# Calculated formation energy and minimum direct gap of crystals that contain arsenic

Here we look at 7 crystals that contain arsenic. Their formation energy and minimum direct gap, as listed below, are results of calculations with PBEsol, performed in VASP. The mean atomic mass is included for comparison. It is fixed by the formula and is not a computed result.

| crystal | mean atomic mass (u) | formation energy (eV/atom) | minimum direct gap (eV) |
|---|---|---|---|
| ScGa2In3As6 (Cm) | 82 | -0.2974 | 0.18 |
| Al6InAs2P5 (Imm2) | 42 | -0.4754 | 1.10 |
| Al7SbAs2P4 (Cm) | 42 | -0.4442 | 0.61 |
| Al3GaAsP3 (Pmm2) | 40 | -0.4884 | 1.40 |
| Al5SbAs2P2 (R3m) | 47 | -0.3815 | 0.67 |
| ScAsO4 (I4_1/amd) | 31 | -2.3305 | 3.64 |
| AlAsN2O (Cc) | 29 | -0.9087 | 3.21 |

Among these crystals, the formation energy is highest for ScGa2In3As6 and lowest for ScAsO4, with values of -0.2974 eV/atom and -2.3305 eV/atom respectively. The table suggests an inverse connection between minimum direct gap and formation energy. Crystals with a larger minimum direct gap usually show a lower formation energy. Not every crystal fits this picture. For Al5SbAs2P2 the minimum direct gap is 0.67 eV, which is larger than the 0.61 eV of Al7SbAs2P4, but for Al7SbAs2P4 the formation energy is -0.4442 eV/atom, and that of Al5SbAs2P2, -0.3815 eV/atom, is higher. Of the crystals in the table, 4 contain phosphorus. Their mean formation energy is -0.4474 eV/atom, whereas the remaining crystals have a mean of -1.1789 eV/atom.